For 14 crystals that contain gold, the formation energy and minimum direct gap were determined by calculation. The method was PBEsol and the code was VASP.

| crystal | formation energy (eV/atom) | minimum direct gap (eV) |
|---|---|---|
| Au4BrN (P-43m) | 0.567 | 1.012 |
| Au2SeC2SN2 (Pm) | 0.469 | 2.250 |
| InAg6AuS4 (R-3) | 0.036 | 0.700 |
| Cu5Au3O4 (C2) | -0.228 | 0.302 |
| AlAuAsBr (Cc) | -0.361 | 1.374 |
| K5AuAs2 (P6_3/mmc) | -0.421 | 0.433 |
| Rb2Zr2Au2PN3 (Fmm2) | -0.550 | 0.557 |
| GaAu2BiO4 (P-3m1) | -0.836 | 1.000 |
| RbAuBr4 (P2_1/c) | -0.891 | 1.537 |
| Sr2AuAs (Heusler) | -0.944 | 0.751 |
| CaZrAu2S4 (Pc) | -1.020 | 1.300 |
| ScAuSn2O6 (Pmm2) | -1.553 | 1.079 |
| LaScAu2O4 (C2/m) | -2.204 | 2.323 |
| AlAuF4 (Cmmm) | -2.325 | 0.760 |

LaScAu2O4 shows the largest minimum direct gap of the set (2.323 eV). At the other end lies Cu5Au3O4, with 0.302 eV. Within this set, the minimum direct gap shows no evident dependence on the formation energy.